Films that contain nitrogen compared by work function, surface energy and density of states near the Fermi level

For 11 films that contain nitrogen we have calculated the work function, surface energy and density of states near the Fermi level with PBEsol, using GPAW, and the results are collected in the following table.

```
crystal         crystal structure    film  work function (eV)  surface energy (J/m²)  DOS within 0.2 eV of the Fermi level (states/eV per atom)
Ti3N2(0001)                  R-3c   4.8 Å               4.622                    3.1                                                       1.10
Ti2N(110)                I4_1/amd   7.3 Å               3.360                    3.0                                                       0.89
ZrHf3CN(010)                 Amm2  15.1 Å               3.454                    2.3                                                       0.62
Zr2TiN3(10-10)              P-3m1   8.2 Å               3.681                    3.0                                                       0.55
ZrTiN2(001)                  Pmmn  12.4 Å               3.005                    3.0                                                       0.49
TaNb2CN2(001)                Immm  18.7 Å               3.476                    2.0                                                       0.43
ZrN(001)                rock salt   9.1 Å               2.189                    1.7                                                       0.42
ZrHfTi4N6(100)               C2/m  13.8 Å               3.348                    3.0                                                       0.38
Al2PN(10-10)                 R-3m   3.6 Å               4.550                    1.3                                                       0.33
Zr2HfCN2(010)                Imm2   6.9 Å               2.644                    1.7                                                       0.30
Hf6CN5(100)                  C2/m  20.3 Å               2.300                    1.6                                                       0.26
```

In most cases, a crystal with a higher density of states near the Fermi level also has a higher surface energy, though this should be read as a tendency rather than a strict rule. The tendency does not hold for ZrHf3CN(010) and ZrHfTi4N6(100). With a higher density of states near the Fermi level (0.62 states/eV per atom against 0.38 states/eV per atom), ZrHf3CN(010) still has a lower surface energy (2.3 J/m² against 3.0 J/m²). Among the crystals, 5 contain titanium. Their density of states near the Fermi level averages 0.68 states/eV per atom, and that of the others averages 0.39 states/eV per atom.